What follows is a table of shear modulus and longitudinal speed of sound for 10 crystals that contain zirconium, computed with PET-OMat-S in UPET 0.3.1. Unlike the other columns, the mean atomic mass follows from the formula alone.

```
crystal	shear modulus (GPa)	mean atomic mass (u)	longitudinal speed of sound (km/s)
ZrVC2 (P4/mmm)	163.8	41.5	8.569
ZrV2CN2 (Imm2)	130.5	38.9	8.214
ZrTi3Si4 (Cmc2_1)	89.4	43.4	7.553
Zr2HfTiN4 (Cm)	134.1	58.1	7.039
ZrVCo4Si4 (C2/m)	82.0	49.0	6.791
CaZrC4 (C2/m)	44.6	29.9	6.522
ZrHf3N4 (I4/mmm)	134.7	85.3	5.978
ZrHfTiAlN (Pmma)	84.9	71.7	5.793
ZrHfNi6 (P-6m2)	73.9	77.7	5.266
ScZr2HfN (Cmc2_1)	57.3	84.0	4.954
```

Mostly, the crystals with a higher mean atomic mass show a lower longitudinal speed of sound. Not every crystal follows the trend. For ZrTi3Si4 the mean atomic mass is 43.4 u, higher than the 29.9 u of CaZrC4, and still its longitudinal speed of sound (7.553 km/s) is higher than that of CaZrC4 (6.522 km/s). For ScZr2HfN the longitudinal speed of sound is 4.954 km/s, the lowest in the set, whereas ZrVC2 reaches 8.569 km/s, the highest. Mean longitudinal speed of sound: 5.806 km/s for the 5 crystals that contain hafnium, 7.530 km/s for all the others.